### The band gap and ionisation energy of sheets that contain bismuth

The following table gathers calculated band gap and ionisation energy for 6 sheets that contain bismuth. The calculations were performed in VASP 6.6.1 at the PBE+D4 level.

| crystal | form | band gap (eV) | ionisation energy (eV) |
|---|---|---|---|
| Bi2Te2Se | 3 layers | 0.4 | 5.02 |
| Bi2Te3 | 3 layers | 0.5 | 4.92 |
| Bi2Se3 | single layer | 0.9 | 5.93 |
| Bi2Se2S | single layer | 1.0 | 5.97 |
| Bi2S3 | single layer | 1.1 | 6.41 |
| BiClO | 2 layers | 2.7 | 7.45 |

The extremes of band gap are found in BiClO (2.7 eV) and Bi2Te2Se (0.4 eV). Taken as a whole, the table shows the band gap increasing with the ionisation energy, albeit not in every case. Compare Bi2Te2Se with Bi2Te3. With 5.02 eV against 4.92 eV, Bi2Te2Se has a higher ionisation energy, yet its band gap of 0.4 eV is smaller than the 0.5 eV of Bi2Te3.